# Table of ionisation energy and band gap for a set of films with (11-20) faces

Calculations with PBE in GPAW have now been completed for 16 films with (11-20) faces, and the table presents the resulting ionisation energy and band gap. The structures used here were relaxed beforehand with PBEsol.

| crystal | crystal structure | film | ionisation energy (eV) | band gap (eV) |
|---|---|---|---|---|
| GeTe(11-20) | R3m | 4.2 Å | 4.3 | 0.5 |
| Mg3P2(11-20) | P-3m1 | 8.3 Å | 4.3 | 1.0 |
| ScAl2InN4(11-20) | P3m1 | 8.3 Å | 4.8 | 1.5 |
| Ge2TeS(11-20) | R3m | 8.0 Å | 4.8 | 0.8 |
| In3SbAs2(11-20) | P3m1 | 4.4 Å | 4.8 | 1.4 |
| Ga3SbAsP(11-20) | P3m1 | 6.1 Å | 4.9 | 0.2 |
| ScCuS2(11-20) | P3m1 | 7.4 Å | 5.0 | 1.4 |
| GaInAs2(11-20) | P3m1 | 6.2 Å | 5.2 | 0.8 |
| InAlN2(11-20) | P3m1 | 8.3 Å | 5.3 | 1.0 |
| LiAlO2(11-20) | R-3m | 7.0 Å | 5.6 | 3.3 |
| RbKCl2(11-20) | R-3m | 4.5 Å | 5.7 | 4.2 |
| CdS(11-20) | wurtzite | 10.3 Å | 6.0 | 1.8 |
| MgZnS2(11-20) | R3m | 5.8 Å | 6.1 | 2.8 |
| LiAg2BrCl2(11-20) | P3m1 | 3.8 Å | 6.1 | 2.7 |
| ZnS(11-20) | wurtzite | 5.7 Å | 6.2 | 2.9 |
| BN(11-20) | wurtzite | 5.1 Å | 6.6 | 3.9 |

The largest band gap in the table belongs to RbKCl2(11-20) (4.2 eV), the smallest to Ga3SbAsP(11-20) (0.2 eV). In general, the higher the ionisation energy, the larger the band gap, with some exceptions. One departure from the trend concerns Ga3SbAsP(11-20) and Mg3P2(11-20). With an ionisation energy of 4.9 eV, Ga3SbAsP(11-20) lies above Mg3P2(11-20) at 4.3 eV, but its band gap, 0.2 eV, is smaller than that of Mg3P2(11-20), 1.0 eV. Likewise, GaInAs2(11-20) has a higher ionisation energy than ScAl2InN4(11-20) (5.2 eV and 4.8 eV, respectively), while the band gap of GaInAs2(11-20), 0.8 eV, is smaller than the value of 1.5 eV found for ScAl2InN4(11-20). Taking separately the 3 crystals that contain arsenic, one obtains a mean band gap of 0.8 eV. The other crystals give a mean of 2.1 eV.